Point defects in crystals that contain oxygen: defect formation energy, gap between filled and empty levels and maximum shift of a host atom

Table contents: defect formation energy, gap between filled and empty levels and maximum shift of a host atom of 9 point defects in crystals that contain oxygen, from PBE calculations performed with Quantum ESPRESSO.

| crystal | crystal structure | defect | defect formation energy (eV) | gap between filled and empty levels (eV) | max. shift of a host atom (Å) |
|---|---|---|---|---|---|
| AlGa2InO6 | R3 | Li interstitial, cell of 41 atoms | 0.48 | 0.00 | 0.303 |
| ZnGa2O4 | spinel | Ga vacancy, cell of 27 atoms | 8.64 | 0.00 | 0.200 |
| Ta3NbO10 | Pm | O vacancy (site 8 of 10), cell of 27 atoms | 5.75 | 0.28 | 0.132 |
| Y2SeO2 | P-3m1 | Y vacancy, cell of 29 atoms | 10.04 | 0.00 | 0.311 |
| Al2GaInO6 | R3 | H interstitial, cell of 41 atoms | 2.28 | 0.00 | 0.298 |
| Si3GeO8 | Cmmm | Ge-on-Si antisite (site 1 of 2), cell of 24 atoms | 3.25 | 3.46 | 0.086 |
| MgZn2O3 | Cmc2_1 | O vacancy (site 3 of 3), cell of 23 atoms | 4.64 | 1.46 | 0.286 |
| BaSnO3 | cubic perovskite | O interstitial, cell of 41 atoms | 1.93 | 0.86 | 0.593 |
| HfTiSi2O8 | I-4m2 | Ti-on-Si antisite (site 2 of 2), cell of 36 atoms | 0.51 | 2.53 | 0.155 |

No clear relation between defect formation energy and gap between filled and empty levels is apparent in this set. Only neutral defects are considered. Atoms added or removed are taken from or returned to the pure elements.